## Results for crystals that contain chromium: maximum atomic spin moment, band gap on the k-point mesh, volume per atom and formation energy

Using VASP, the maximum atomic spin moment, band gap on the k-point mesh, volume per atom and formation energy of 13 crystals that contain chromium were calculated with PBE+U. The results are tabulated below. Zero stands for any gap under 0.1 eV.

```
crystal	structure	max. spin moment of an atom (μB)	gap on the k-point mesh (eV)	volume per atom (Å³)	formation energy (eV/atom)
Mn3CrCu4O8	R-3m	4.18	0.00	12.0	-1.576
Rb4Cr2NiO6	C2/m	2.87	1.52	19.8	-1.609
Mn5Cr5Ni2O16	Cm	4.55	0.00	11.2	-2.072
CrCuAgF6	P4_2nm	2.94	0.00	13.4	-2.190
Ba2CrSO6	I4/mmm	3.71	1.35	12.7	-2.208
NaSrCrO3	Cmce	2.82	0.82	15.8	-2.257
K2CrSiO5	Pmmn	2.12	1.19	14.2	-2.362
SrCr3O6	C2/m	2.90	0.00	11.4	-2.429
NaNbCr2O6	R3	2.96	2.28	11.3	-2.518
Sr5Cr4FeO14	P-3m1	4.16	0.00	13.7	-2.562
Rb2CrSi3O9	P1	2.12	1.24	15.3	-2.812
BaCr2F10	Fmm2	2.02	1.87	16.9	-3.071
CaLuCrO4	Cmcm	2.83	2.90	12.1	-3.119
```

Where the volume per atom is larger, the maximum atomic spin moment is usually smaller. An exception is seen for Sr5Cr4FeO14 and SrCr3O6: Sr5Cr4FeO14 has the larger volume per atom of the two (13.7 Å³ against 11.4 Å³), yet its maximum atomic spin moment is larger (4.16 μB against 2.90 μB).

Of the listed crystals, Rb4Cr2NiO6 has the largest volume per atom, at 19.8 Å³, and Mn5Cr5Ni2O16 the smallest, at 11.2 Å³. Values of maximum atomic spin moment of 4.55 μB for Mn5Cr5Ni2O16 and 2.90 μB for SrCr3O6 are found, despite nearly equal values of volume per atom of 11.2 Å³ and 11.4 Å³.